Runs with PBEsol in SIESTA 5.4.2 give the degree of spin polarisation near the Fermi level, net spin moment per atom and density of states near the Fermi level of 18 crystals that contain vanadium shown below. The formula alone fixes the mean atomic mass, so no calculation enters that column.

```
crystal       structure  degree of spin polarisation (%)  mean atomic mass (u)  net moment per atom (μB)  DOS within 0.2 eV of the Fermi level (states/eV per atom)
TiVSi      half-Heusler                               25                    42                     1.123                                                        1.0
SrVSi2Sn2          Amm2                               43                    72                     0.419                                                        0.6
VInO3               R3c                               97                    43                     0.395                                                        0.6
VFe           CsCl type                               62                    53                     0.394                                                        1.3
VAl2Ge           P4/mmm                                3                    44                     0.343                                                        0.6
VO2            I4_1/amd                               96                    28                     0.331                                                        0.6
TaVO4              Cmmm                               89                    49                     0.324                                                        0.6
VMnP2             P-3m1                                7                    42                     0.320                                                        0.7
Zr2VC          P6_3/mmc                               42                    61                     0.300                                                        1.0
V3CdN             Pm-3m                                7                    56                     0.257                                                        1.2
ZrVN2            P4/mmm                               40                    43                     0.251                                                        0.7
ScVHg              I4mm                               28                    99                     0.236                                                        0.9
VSnS4              Cmmm                               63                    50                     0.176                                                        0.4
HfVO4              R-3m                              100                    49                     0.167                                                        0.5
ZrVN2              Imm2                               16                    43                     0.160                                                        0.6
V4Co4N             Imm2                                9                    50                     0.122                                                        1.2
VBiSe4             Cmmm                               40                    96                     0.112                                                        0.8
VPbB2O6             R-3                              100                    38                     0.100                                                        0.5
```

Knowing the net spin moment per atom of a crystal here says little about its density of states near the Fermi level. The net spin moment per atom is largest for TiVSi, at 1.123 μB, and smallest for VPbB2O6, at 0.100 μB.